Below are the band gaps for 16 crystals that contain lead, calculated with TASK as implemented in GPAW. These calculations start from structures that had already been relaxed with r2SCAN. The mean atomic mass column comes straight from the chemical formula rather than from the calculations.

| crystal | structure | mean atomic mass (u) | band gap (eV) |
|---|---|---|---|
| Ca3PbF8 | Pm-3m | 39.95 | 7.287 |
| Ti4Pb2ClO9F | Cm | 47.31 | 2.946 |
| BaTi2PbO6 | P4/mmm | 53.63 | 2.637 |
| Sr2PbO4 | I4/mmm | 63.78 | 2.259 |
| ZrTiPb2O6 | I4mm | 64.95 | 3.126 |
| TiSnPb2O6 | P4/mmm | 67.70 | 2.628 |
| Hf2SnPbO6 | Amm2 | 77.89 | 3.650 |
| ZnCdSnPbAs4 | I-4 | 100.42 | 0.000 |
| CsPbBr3 | cubic perovskite | 115.96 | 2.961 |
| MgHgPb2As4 | I-4 | 117.37 | 0.000 |
| PbS | rock salt | 119.63 | 1.433 |
| SnPb5Se3S3 | Cm | 123.98 | 1.117 |
| TlPbBr3 | I4/mcm | 130.26 | 3.232 |
| TlPbBr3 | R-3c | 130.26 | 3.666 |
| CdPb3Te2S2 | Cmm2 | 131.67 | 0.303 |
| CsPbI3 | Cmcm | 144.16 | 3.565 |

Despite a very similar band gap, 3.650 eV and 3.666 eV, the mean atomic mass of Hf2SnPbO6 (77.89 u) is clearly different from that of TlPbBr3 (R-3c) (130.26 u). Comparing the band gap with the mean atomic mass row by row, no consistent pattern shows up. For the 3 crystals that contain sulfur, the mean band gap is 0.951 eV. The rest of the table averages 2.920 eV.